### Elastic constant C44 and bulk modulus across crystals that contain lithium

Calculated elastic constant C44 and bulk modulus for 19 crystals that contain lithium follow. Method: PET-OMat-S, program: UPET. Unlike the other columns, mean atomic mass is fixed by the formula.

| crystal | structure | C44 (GPa) | bulk modulus (GPa) | mean atomic mass (u) |
|---|---|---|---|---|
| Li2Ag | P6/mmm | 9 | 33 | 41 |
| Li2CdSiGe2 | R3m | 24 | 46 | 50 |
| Li2InBS4 | I-4 | 33 | 48 | 33 |
| Li2Cr3SeO8 | R-3m | 68 | 117 | 27 |
| NaLi2P | Heusler | 30 | 39 | 17 |
| Li3Ge2 | P4/mbm | 22 | 34 | 33 |
| LiAlS2 | I-42d | 36 | 46 | 25 |
| LiBeSb | P4/nmm | 20 | 38 | 46 |
| NaLiSe | half-Heusler | 7 | 27 | 36 |
| Li6CoPb2 | P-62m | 4 | 33 | 57 |
| LiScS2 | R-3m | 24 | 54 | 29 |
| Li2IrMoO6 | R-3 | 120 | 154 | 40 |
| Li2FeCoAs2 | P-4m2 | 25 | 64 | 46 |
| KLi6Sc | R-3m | 7 | 10 | 16 |
| Li4InAgSn2 | R-3m | 12 | 37 | 61 |
| LiGaS2 | I-42d | 35 | 44 | 35 |
| LiMgP | P-62m | 34 | 59 | 21 |
| Li5BrCl4 | I4/mmm | 24 | 29 | 26 |
| Li2CuGe | F-43m | 69 | 62 | 38 |

Li2IrMoO6 has the highest elastic constant C44, 120 GPa. Li6CoPb2 has the lowest, 4 GPa. Crystals with a higher bulk modulus mostly have a higher elastic constant C44 as well. An exception: Li2FeCoAs2 has a higher bulk modulus than LiAlS2 (64 GPa, 46 GPa), while its elastic constant C44 of 25 GPa is lower than the 36 GPa of LiAlS2.

These calculations do not show whether every one of these crystals can be made. Some exist only on paper.